This table collects PBEsol results for the band gap, density, maximum zone-centre phonon frequency without LO shift and minimum optical phonon frequency of 11 crystals of space group Cm that contain tellurium. I performed the calculations with the unnamed plane-wave code.

```
crystal        band gap (eV)  density (g/cm³)  max. phonon at Γ, no LO shift (cm⁻¹)  min. optical phonon at Γ (cm⁻¹)
Zn2CdTe2S              0.679             5.54                                 294.6                             42.4
Cu2HgSnTeSeS2          0.000             6.29                                 293.2                             35.2
Sc2Ge2Te4Se            0.465             5.65                                 229.0                             41.1
GeSnTe2                0.225             6.51                                 147.0                             36.0
Zn2CdTe2Se             0.701             5.75                                 208.4                             42.1
Ge3TeSeS               0.331             5.62                                 229.8                             59.6
CdCu2SiTe3Se           0.293             5.86                                 364.1                             42.0
CdCu2PbTeS3            0.000             5.93                                 283.8                             52.3
MgZn2Te3               1.274             5.02                                 285.5                             36.7
Mg2Cd3Te3Se2           1.053             4.98                                 272.1                             33.2
Mg4Te3S                1.824             3.51                                 307.6                             37.7
```

Crystals with a larger band gap tend to have a lower density. An exception is found for Zn2CdTe2Se and Ge3TeSeS: the band gap of Zn2CdTe2Se is larger (0.701 eV against 0.331 eV), yet its density is higher (5.75 g/cm³ against 5.62 g/cm³). The density ranges from 3.51 g/cm³ for Mg4Te3S to 6.51 g/cm³ for GeSnTe2. Among the crystals, 3 contain magnesium. Their mean density is 4.50 g/cm³, compared with 5.89 g/cm³ for the others.